Using tblite with GFN1-xTB, mean nearest-neighbour distance, maximum zone-centre phonon frequency without LO shift and minimum optical phonon frequency were calculated for 11 crystals that contain arsenic. The table gives the results. No calculation lies behind the mean atomic mass. It is fixed by the composition in the formula.

| crystal | structure | mean nearest-neighbour distance (Å) | mean atomic mass (u) | max. phonon at Γ, no LO shift (cm⁻¹) | min. optical phonon at Γ (cm⁻¹) |
|---|---|---|---|---|---|
| GaIn3As3N | Pmm2 | 2.42 | 81.62 | 386.44 | -28 |
| Al6AsP5 | R3 | 2.40 | 32.64 | 386.56 | 84 |
| In4As2PN | P-42m | 2.41 | 81.76 | 375.69 | 20 |
| Al3AsP2 | P-4m2 | 2.39 | 36.30 | 424.58 | 61 |
| InB7As3P5 | Cm | 2.03 | 35.63 | 745.85 | -116 |
| Al8As5P3 | Pm | 2.39 | 42.71 | 417.14 | 42 |
| AlB4AsP4 | Imm2 | 2.05 | 26.90 | 730.07 | 37 |
| Ga3In2As5 | Imm2 | 2.47 | 81.34 | 256.03 | 20 |
| AlGa4As4N | I-4m2 | 2.36 | 61.96 | 369.91 | 48 |
| Al4As3P | P-43m | 2.39 | 45.46 | 386.18 | 66 |
| B4SbAsP2 | R3m | 2.01 | 37.73 | 780.78 | 82 |

In general, the mean nearest-neighbour distance falls as the maximum zone-centre phonon frequency without LO shift rises, with a few departures. Al6AsP5 and AlGa4As4N go against this: Al6AsP5 has the higher maximum zone-centre phonon frequency without LO shift (386.56 cm⁻¹ against 369.91 cm⁻¹), yet its mean nearest-neighbour distance is larger, 2.40 Å against 2.36 Å. The mean nearest-neighbour distance ranges from 2.01 Å for B4SbAsP2 to 2.47 Å for Ga3In2As5. Negative values in the phonon frequencies below are imaginary frequencies written with a minus sign. Where one appears, the structure is not stable as given.